### Transverse speed of sound and Drude plasma energy across crystals that contain cobalt

We now look at 10 crystals that contain cobalt. Their transverse speed of sound and Drude plasma energy, as given below, come from PBEsol calculations carried out in Quantum ESPRESSO.

<table>
<tr><th>crystal</th><th>transverse speed of sound (km/s)</th><th>Drude plasma energy (eV)</th></tr>
<tr><td>AlCoCu (half-Heusler)</td><td>1.4</td><td>4.186</td></tr>
<tr><td>NbCo2Rh (P4/mmm)</td><td>3.8</td><td>4.858</td></tr>
<tr><td>NbGaCo2 (P4/mmm)</td><td>3.1</td><td>5.341</td></tr>
<tr><td>CoNiSi4 (P4/mmm)</td><td>4.1</td><td>5.629</td></tr>
<tr><td>NbAlCo2 (P4/mmm)</td><td>3.6</td><td>5.312</td></tr>
<tr><td>BeAlCo2 (Heusler)</td><td>4.3</td><td>5.584</td></tr>
<tr><td>FeCo (CsCl type)</td><td>3.5</td><td>6.488</td></tr>
<tr><td>CoRuSi2 (P4/mmm)</td><td>3.4</td><td>4.538</td></tr>
<tr><td>CoN (zinc blende)</td><td>2.9</td><td>7.565</td></tr>
<tr><td>TiAl2Co (P4/mmm)</td><td>4.3</td><td>4.449</td></tr>
</table>

If we compare the Drude plasma energy with the transverse speed of sound, no consistent pattern appears for these crystals.